## Defect formation energy and maximum shift of a host atom of point defects in crystals that contain sulfur: calculated values

The values in the table are the defect formation energy and maximum shift of a host atom of 12 point defects in crystals that contain sulfur, each calculated with PET-MAD-S 1.6 in UPET.

\begin{tabular}{lrrrr}
\hline
crystal & crystal structure & defect & defect formation energy (eV) & max. shift of a host atom (Å) \\
\hline
Zn2HgSeS2 & P3m1 & Zn-on-Hg antisite (next to 1 S and 3 Se), cell of 36 atoms & -1.6 & 0.30 \\
As2S3 & – & S vacancy (site 1 of 6), sheet, cell of 19 atoms & 0.7 & 1.17 \\
PtS & P4\_2/mmc & S vacancy, −0.75\% biaxial strain in the (001) plane, cell of 31 atoms & 4.4 & 0.13 \\
KCu4S3 & P4/mmm & S interstitial, cell of 33 atoms & 1.2 & 0.97 \\
Ta4SeS3N4 & I4mm & S vacancy (next to 4 N, 4 S and 5 Ta), cell of 23 atoms & 1.0 & 0.28 \\
ZnS & P6\_3mc & Zn interstitial, cell of 37 atoms & 2.9 & 0.11 \\
Cd2SeS & P4/mmm & S vacancy, cell of 31 atoms & 1.9 & 0.19 \\
Al2S3 & R-3c & S vacancy, cell of 39 atoms & 4.1 & 0.68 \\
Li3PSe2S2 & Fmm2 & Se-on-S antisite, cell of 32 atoms & 0.4 & 0.12 \\
Nb3S4 & P6\_3/m & Nb interstitial, cell of 29 atoms & 2.3 & 0.24 \\
LiTiS2 & P-3m1 & Li-on-Ti antisite, cell of 36 atoms & 1.1 & 0.09 \\
MgZn5Te3S3 & Pm & Zn-on-Te antisite (site 1 of 3), cell of 24 atoms & 3.4 & 0.20 \\
\hline
\end{tabular}

No crystal in the table exceeded the defect formation energy of the S vacancy in PtS, which came to 4.4 eV, and none fell below the −1.6 eV of the Zn-on-Hg antisite in Zn2HgSeS2. No clear link between the maximum shift of a host atom and the defect formation energy emerged from these values. Averaged over the 4 crystals that contain selenium, the defect formation energy came to 0.4 eV. For the others it was 2.5 eV.

The defect energies were for neutral defects, with atoms taken from or given to the pure elements.